**Calculated shear modulus and volume per atom for crystals of space group Pmm2**

The table below lists the shear modulus and volume per atom of 14 crystals of space group Pmm2, calculated with PET-OMat-S in UPET. Note the mean atomic mass column: it comes straight from the formula rather than from the calculations.

```
crystal,mean atomic mass (u),shear modulus (GPa),volume per atom (Å³)
Cd2Hg2SeS3,100.1,16,27.49
Al3In3Sb2AsP3,69.7,29,26.70
Al5GaAs5P,50.9,41,23.10
Mg2InAu,90.1,14,20.98
Ag2AuRu,128.4,44,16.71
NiCuAuSn,109.5,27,15.66
Ti2V3Mo3,67.1,39,15.07
MnCoPdPt,103.8,73,14.08
Ni5PdSn2,79.7,51,13.56
LaYNi2C4,49.2,73,13.11
Ni6Si5Ge,47.1,52,11.85
Fe2Ni5Pt,75.0,93,11.72
FeCoNi,57.8,66,11.06
Nb7MoN8,53.6,177,10.81
```

There is a general tendency for the shear modulus to fall as the volume per atom rises: a larger volume per atom mostly goes with a lower shear modulus. Al5GaAs5P and NiCuAuSn go against this tendency. The volume per atom is larger for Al5GaAs5P (23.10 Å³) than for NiCuAuSn (15.66 Å³), whereas the shear modulus of Al5GaAs5P, 41 GPa, is higher than that of NiCuAuSn, 27 GPa.

Of the crystals in the table, Nb7MoN8 has the highest shear modulus (177 GPa) and Mg2InAu the lowest shear modulus (14 GPa). The mean shear modulus is 28 GPa among the 3 crystals that contain gold and 65 GPa among the remainder.

Bear in mind that these calculations say nothing about whether every crystal here can be synthesised. Some are known only as computed structures.